### Mean nearest-neighbour distance and maximum zone-centre phonon frequency without LO shift of crystals that contain niobium

For 14 crystals that contain niobium, the mean nearest-neighbour distance and maximum zone-centre phonon frequency without LO shift were calculated with SevenNet-0 in SevenNet, and the results are collected in the table.

```
crystal        structure  mean nearest-neighbour distance (Å)  max. phonon at Γ, no LO shift (cm⁻¹)
MgNb2O6             Cmmm                                1.978                                   800
Ce2NbVO8             I-4                                1.966                                   736
Ti2Ta2NbNi5       P4/mmm                                2.639                                   207
HfNb2GeO8             Cm                                1.922                                   859
Ba4ZrHfNb2O12     P4/mmm                                2.255                                   734
Ta6Nb                R-3                                2.867                                   129
TiTaNbN3            Amm2                                2.206                                   575
TaNbH2O6              R3                                1.532                                  1497
TaNbAs2P2             Cm                                2.541                                   324
BaZrNbSnO6          P4mm                                2.179                                   604
LiNb2HO6              R3                                1.753                                  1311
Nb2Cu3Ag            P3m1                                2.699                                   222
HfNbO4            I4_1/a                                2.019                                   635
YNbPt2              Amm2                                2.766                                   161
```

The highest maximum zone-centre phonon frequency without LO shift in the table belongs to TaNbH2O6 (1497 cm⁻¹), the lowest to Ta6Nb (129 cm⁻¹). On the whole, the crystals whose mean nearest-neighbour distance is larger are those whose maximum zone-centre phonon frequency without LO shift is lower. The trend does not hold everywhere. Compared with BaZrNbSnO6, Ba4ZrHfNb2O12 has a larger mean nearest-neighbour distance (2.255 Å against 2.179 Å), but its maximum zone-centre phonon frequency without LO shift is higher (734 cm⁻¹ against 604 cm⁻¹).